The table lists 14 crystals of space group P4/nmm that contain fluorine with their density, volume per atom and band gap. All values were calculated with PBEsol in Quantum ESPRESSO.

```
crystal     density (g/cm³)  volume per atom (Å³)  band gap (eV)
CaClF                 3.144                16.644           5.52
SrCaF4                3.878                14.535           7.00
SrMgF4                4.030                12.904           5.92
SrClF                 4.092                19.215           5.73
BaClF                 4.664                22.759           5.23
SrZnPF                4.784                17.612           0.81
CsRbMnHgF6            5.006                19.502           1.49
BaBrF                 5.313                24.613           4.68
SrZnNF                5.545                13.927           1.37
BaCdPF                5.732                21.707           1.06
BaCdAsF               6.276                22.733           0.89
PbClF                 7.325                19.772           3.34
BaCdBiF               7.630                25.990           0.16
BaAuSF                7.939                20.151           0.49
```

At the top of the range in band gap is SrCaF4, with 7.00 eV. At the bottom is BaCdBiF, with 0.16 eV. The band gap and the density tend to move in opposite directions. A larger band gap usually comes with a lower density. PbClF and SrZnPF go against this. PbClF has a larger band gap (3.34 eV against 0.81 eV), yet its density is higher (7.325 g/cm³ against 4.784 g/cm³). Consider the series CaClF 5.52 eV, SrClF 5.73 eV, BaClF 5.23 eV. One element moves down its group, but the band gap does not follow a single direction. Of the crystals in the table, 3 contain cadmium. They average 0.70 eV in band gap. The remaining crystals average 3.78 eV. With PBEsol, calculated band gaps usually come out smaller than measured ones.